**Bulk modulus, shear modulus, Debye temperature and mean nearest-neighbour distance of crystals of two elements**

Below are 9 crystals of two elements. For each, the table gives bulk modulus, shear modulus, Debye temperature and mean nearest-neighbour distance, calculated with HSE06 in the unnamed code.

| crystal | structure | bulk modulus (GPa) | shear modulus (GPa) | elastic Debye temperature (K) | mean nearest-neighbour distance (Å) |
|---|---|---|---|---|---|
| PtSb | NiAs type | 141 | 30 | 188.2 | 2.76 |
| PdSn2 | fluorite | 91 | 24 | 200.7 | 2.80 |
| RhSn2 | fluorite | 118 | 34 | 238.3 | 2.74 |
| CoGe2 | fluorite | 142 | 29 | 264.8 | 2.41 |
| NbMo | CsCl type | 235 | 64 | 341.2 | 2.77 |
| MgS | zinc blende | 59 | 21 | 377.8 | 2.45 |
| WMo | CsCl type | 310 | 158 | 432.6 | 2.73 |
| Al2Co | antifluorite | 129 | 52 | 475.5 | 2.42 |
| CoSi2 | fluorite | 203 | 72 | 538.9 | 2.29 |

Of all the crystals here, CoSi2 has the highest Debye temperature. Its value is 538.9 K. The lowest Debye temperature is that of PtSb, 188.2 K. There is a tendency here. Crystals with a higher Debye temperature mostly show a smaller mean nearest-neighbour distance.

Take WMo and CoGe2. WMo has the higher Debye temperature, 432.6 K against 264.8 K. But its mean nearest-neighbour distance is larger, 2.73 Å against 2.41 Å. Another case goes against the trend. Compare NbMo with RhSn2. For Debye temperature, NbMo leads with 341.2 K, while RhSn2 has 238.3 K. For mean nearest-neighbour distance, the order does not follow: NbMo has 2.77 Å, RhSn2 has 2.74 Å, so the value for NbMo is larger. A mean Debye temperature of 426.4 K holds for the 3 crystals that contain cobalt. The remaining crystals average 296.5 K.